Calculations with PBE in CP2K 2026.2 provide the maximum atomic spin moments of the 13 crystals that contain oxygen compiled below. Geometries were taken from a prior relaxation with PBEsol. The column for mean atomic mass is derived from the formula and does not depend on the calculations.

```
crystal           mean atomic mass (u)  max. spin moment of an atom (μB)
CuSiH2O4 (Pm)                     19.7                              0.74
LiMnPO4 (Pnma)                    22.4                              5.06
VAlO3 (R-3)                       25.2                              2.11
NaCrO2 (C2/m)                     26.7                              2.99
TiVO4 (P-42_1m)                   27.1                              1.07
Ti5VO10 (Amm2)                    28.1                              2.26
V2Mn2O7 (C2/m)                    29.4                              4.45
NbCrSe2O10 (P4)                   33.1                              2.10
TiNb2VO8 (Cm)                     34.4                              1.88
Ti2TaVO8 (Pmm2)                   38.0                              1.50
HfTi2MoO8 (Cmm2)                  41.5                              1.57
AlRuBi2O6 (R-3)                   64.2                              0.86
Co2TeO (P3m1)                     65.4                              2.23
```

LiMnPO4 has the largest maximum atomic spin moment in the table (5.06 μB), and CuSiH2O4 the smallest maximum atomic spin moment (0.74 μB). No clear relation between maximum atomic spin moment and mean atomic mass is apparent in this table.